Using UPET at the PET-OMat-S level, I obtained the mean nearest-neighbour distance, longitudinal speed of sound and estimated Vickers hardness for 17 crystals that contain phosphorus, as tabulated below. I list the mean atomic mass for reference. It follows from the chemical formula rather than from the calculations.

| crystal | structure | mean nearest-neighbour distance (Å) | longitudinal speed of sound (km/s) | estimated Vickers hardness (GPa) | mean atomic mass (u) |
|---|---|---|---|---|---|
| GaB4P5 | Cm | 2.01 | 9.01 | 16.36 | 26.78 |
| GaBP2 | P3m1 | 2.09 | 7.38 | 11.21 | 35.62 |
| Al4As2PN | R3m | 2.24 | 6.16 | 4.79 | 37.84 |
| Al5GaAs3P3 | P3m1 | 2.41 | 6.31 | 6.49 | 43.53 |
| Al3As2P | P3m1 | 2.43 | 6.30 | 6.28 | 43.63 |
| Al7Sb2As2P3 | R3m | 2.46 | 5.81 | 5.44 | 48.23 |
| Al5InAs5P | Cm | 2.46 | 5.54 | 5.71 | 54.61 |
| Al5GaSb3P3 | Cm | 2.47 | 5.26 | 4.74 | 55.24 |
| Ga5As2P3 | R3m | 2.41 | 5.33 | 6.67 | 59.14 |
| AlGaIn2AsP3 | Pmm2 | 2.46 | 5.14 | 5.41 | 61.77 |
| AlIn4P5 | Imm2 | 2.50 | 5.06 | 5.16 | 64.11 |
| Ga7As5P2 | R3m | 2.44 | 4.96 | 6.11 | 66.04 |
| GaIn4P5 | Imm2 | 2.50 | 4.85 | 5.07 | 68.39 |
| Ga4SbAs2P | P-42m | 2.48 | 4.67 | 5.65 | 72.68 |
| Ga2In2As3P | Pmm2 | 2.52 | 4.39 | 4.71 | 78.10 |
| In2AsP | Pmn2_1 | 2.60 | 4.26 | 4.27 | 83.88 |
| In4Sb2PN | Pmm2 | 2.57 | 3.73 | 2.94 | 93.47 |

Crystals with a higher estimated Vickers hardness tend to have a smaller mean nearest-neighbour distance. An exception is found for Al5InAs5P and Al4As2PN: the estimated Vickers hardness of Al5InAs5P is higher (5.71 GPa against 4.79 GPa), yet its mean nearest-neighbour distance is larger (2.46 Å against 2.24 Å). Of all entries, GaB4P5 has the highest estimated Vickers hardness (16.36 GPa) and In4Sb2PN the lowest (2.94 GPa).